## The volume per atom and density of crystals of space group Cm that contain nitrogen, as calculated

The following table holds calculated values of the volume per atom and density for 11 crystals of space group Cm that contain nitrogen. The calculations were done with PBEsol in VASP 6.6.1. The mean atomic mass in the table was not calculated but follows from the formula of each crystal.

```
crystal     mean atomic mass (u)  volume per atom (Å³)  density (g/cm³)
ScAl4InN6                  29.31                  11.8            4.126
Al2Ga2InN5                 37.83                  11.7            5.364
Sc5GaIn2N8                 39.76                  11.3            5.818
ZrNi2GeN4                  42.16                  15.1            4.636
AlGa2In3N6                 49.58                  13.2            6.255
Zr5HfC3N3                  59.39                  12.2            8.077
Ga2InAsN2                  59.53                  15.9            6.231
AlGaInSbN2                 60.22                  16.7            5.970
Ga4InSb2N3                 67.93                  18.3            6.162
Ga2SbN                     68.80                  18.6            6.156
Zr2Hf4C5N                  80.87                  12.3           10.959
```

The volume per atom ranges from 11.3 Å³ for Sc5GaIn2N8 to 18.6 Å³ for Ga2SbN. The volume per atom and the mean atomic mass broadly rise together: the crystals with a larger volume per atom mostly have a higher mean atomic mass.

An exception is seen with Ga2InAsN2 and Zr2Hf4C5N: Ga2InAsN2 has the larger volume per atom (15.9 Å³ against 12.3 Å³), yet its mean atomic mass (59.53 u) is lower than that of Zr2Hf4C5N (80.87 u). For the 3 crystals that contain antimony, the mean volume per atom is 17.9 Å³. For the remaining ones, it is 12.9 Å³. A clear difference in mean atomic mass (59.39 u against 80.87 u) is found between Zr5HfC3N3 and Zr2Hf4C5N, even though their volumes per atom (12.2 Å³ and 12.3 Å³) are close.